What follows is a table of 19 crystals that contain zirconium together with their volume per atom, density and minimum direct gap, each value calculated with PBEsol in SIESTA 5.4.2.

| crystal | volume per atom (Å³) | density (g/cm³) | minimum direct gap (eV) |
|---|---|---|---|
| K2ZrZnO4 (F-43m) | 21.960 | 2.82 | 2.14 |
| ZrTiO4 (Pmn2_1) | 18.860 | 2.98 | 3.34 |
| ZrMoO5 (I4mm) | 19.450 | 3.26 | 0.71 |
| K2ZrSb2S6 (P-3) | 26.578 | 3.44 | 1.36 |
| ZrS2 (P4_2/nmc) | 20.051 | 4.29 | 0.74 |
| ZrSO (P2_13) | 15.269 | 5.05 | 2.95 |
| ZrSnPb2S6 (Cm) | 26.793 | 5.06 | 1.29 |
| ZrSnO4 (P2/c) | 14.341 | 5.29 | 3.14 |
| ZrTiO4 (P-4m2) | 10.434 | 5.39 | 2.40 |
| Zr3GeO8 (Pmmm) | 12.081 | 5.43 | 1.10 |
| Zr3GeO8 (I-42m) | 10.932 | 6.00 | 4.06 |
| ZrO2 (Pca2_1) | 11.280 | 6.05 | 3.90 |
| ZrO2 (P4_2/nmc) | 11.133 | 6.13 | 4.01 |
| Ba2ZrTiO6 (P4mm) | 13.754 | 6.15 | 2.37 |
| Sr2ZrHfO6 (Fm-3m) | 13.943 | 6.44 | 3.40 |
| ZrHfO4 (I-4m2) | 14.062 | 6.57 | 4.17 |
| SrZr2PbO6 (P4/mmm) | 14.131 | 6.74 | 3.06 |
| ZrHfO4 (I4_1/a) | 11.030 | 8.37 | 4.18 |
| ZrHfO4 (Pmmn) | 11.010 | 8.39 | 4.09 |

Comparing the columns shows that a larger minimum direct gap mostly accompanies a higher density, even if the pattern has exceptions. Not every pair fits the tendency. The density of Zr3GeO8 (Pmmm) (5.43 g/cm³) is higher than that of ZrTiO4 (Pmn2_1) (2.98 g/cm³), but the minimum direct gap of Zr3GeO8 (Pmmm), 1.10 eV, is smaller than the 3.34 eV found for ZrTiO4 (Pmn2_1).